# Longitudinal speed of sound and Young's modulus of crystals that contain tellurium

The table below gives the longitudinal speed of sound and Young's modulus of 7 crystals that contain tellurium, calculated with HISS in the unnamed code.

```
crystal        structure  longitudinal speed of sound (km/s)  Young's modulus (GPa)
Be4CdTe5           I-4m2                               4.446                   88.4
Zn3In3As2PTe3         Cm                               4.258                   78.0
Zn2AlAuTe4         I-42m                               3.787                   65.7
Ga2CuAgTe2SeS         P1                               3.989                   64.7
Zn2AlAgTe4         I-42m                               3.844                   59.4
GaInAg2TeSe3          P1                               3.630                   48.4
NaZn2AlTe4         I-42m                               3.623                   39.6
```

The highest longitudinal speed of sound in the table belongs to Be4CdTe5 (4.446 km/s). The lowest longitudinal speed of sound belongs to NaZn2AlTe4 (3.623 km/s). There is a general tendency for the Young's modulus to be higher where the longitudinal speed of sound is higher, although the pattern is not strict.

An exception is Ga2CuAgTe2SeS compared with Zn2AlAuTe4: although the longitudinal speed of sound of Ga2CuAgTe2SeS is higher (3.989 km/s against 3.787 km/s), its Young's modulus is lower (64.7 GPa against 65.7 GPa). Splitting the table, the 3 entries that contain aluminium average 3.751 km/s in longitudinal speed of sound, compared with 4.081 km/s for the others.